**Calculated longitudinal speed of sound, Debye temperature and electron–phonon coupling constant of crystals of space group P4/mmm that contain iridium**

The calculations used PBEsol in the unnamed plane-wave code and cover 9 crystals of space group P4/mmm that contain iridium. For each, the table gives the longitudinal speed of sound, Debye temperature and electron–phonon coupling constant.

```
crystal  longitudinal speed of sound (km/s)  elastic Debye temperature (K)  electron–phonon coupling λ
AgIr2W                                4.625                            327                        0.65
CuIr                                  4.729                            318                        0.60
NbCu2Ir                               4.798                            289                        0.81
CuIr2W                                5.020                            377                        0.54
TaCuIr2                               5.033                            366                        0.14
TiAgIr2                               5.183                            379                        0.39
TaAlIr2                               5.231                            396                        0.44
NiIr3                                 5.482                            438                        0.34
TiAl5Ir                               6.247                            460                        0.47
```

- NbCu2Ir shows the largest electron–phonon coupling constant, 0.81. At the other end, TaCuIr2 has the smallest electron–phonon coupling constant, 0.14.
- In most cases, the crystals with the higher longitudinal speed of sound have the smaller electron–phonon coupling constant.
- The tendency does not hold for TiAl5Ir and TaCuIr2. Although TiAl5Ir has a higher longitudinal speed of sound, 6.247 km/s compared with 5.033 km/s, its electron–phonon coupling constant of 0.47 is larger than the 0.14 of TaCuIr2.
- A similar longitudinal speed of sound does not guarantee a similar electron–phonon coupling constant. CuIr2W and TaCuIr2 have a longitudinal speed of sound of 5.020 km/s and 5.033 km/s but an electron–phonon coupling constant of 0.54 and 0.14.